### Maximum atomic spin moments of crystals of four elements

Listed below are 17 crystals of four elements together with their maximum atomic spin moments. These values were obtained from calculations with PBE performed in VASP 6.6.1. The column for the mean atomic mass was determined by the formula of each compound, not by the calculations.

| crystal | structure | mean atomic mass (u) | max. spin moment of an atom (μB) |
|---|---|---|---|
| NbV4MoC6 | P-6m2 | 38.7 | 0.5 |
| Mg2CrNi5B2 | P4/mbm | 41.6 | 2.7 |
| Cr2BiPO6 | R3 | 44.0 | 2.8 |
| CaAl6Ga3Co2 | P6/mmm | 44.1 | 0.0 |
| GdSc2InO6 | P-3m1 | 45.8 | 6.8 |
| TiVAlNi2 | P4_2/mnm | 48.6 | 0.0 |
| ZrFe3Mo3Si6 | Cmm2 | 55.0 | 2.0 |
| Lu2Mn3B2P4 | Cmmm | 60.0 | 2.5 |
| Gd2LuScO6 | P2_1/c | 63.0 | 6.8 |
| HfCoNiSi2 | C2 | 70.5 | 0.3 |
| Co2CuP2I2 | F-43m | 71.0 | 0.4 |
| Ta2NbAlCo8 | P3m1 | 79.4 | 0.6 |
| Ba2CuI2Cl4 | I4/mmm | 81.5 | 0.2 |
| FeCoAgPb | F-43m | 107.5 | 2.9 |
| Ba2MnReSb4 | I-4m2 | 125.4 | 3.3 |
| Ca6NiAu14Ge7 | Pm | 127.3 | 0.0 |
| Y3CdFeAu4 | R-3 | 135.9 | 3.0 |

A similar mean atomic mass did not imply a similar maximum atomic spin moment: Ba2MnReSb4 and Ca6NiAu14Ge7, with 125.4 u and 127.3 u, had a maximum atomic spin moment of 3.3 μB and 0.0 μB respectively. Within this set of crystals, the mean atomic mass and the maximum atomic spin moment showed no clear connection. Among the crystals in the table, 3 contain oxygen. Their mean maximum atomic spin moment was 5.5 μB, while that of the others was 1.3 μB.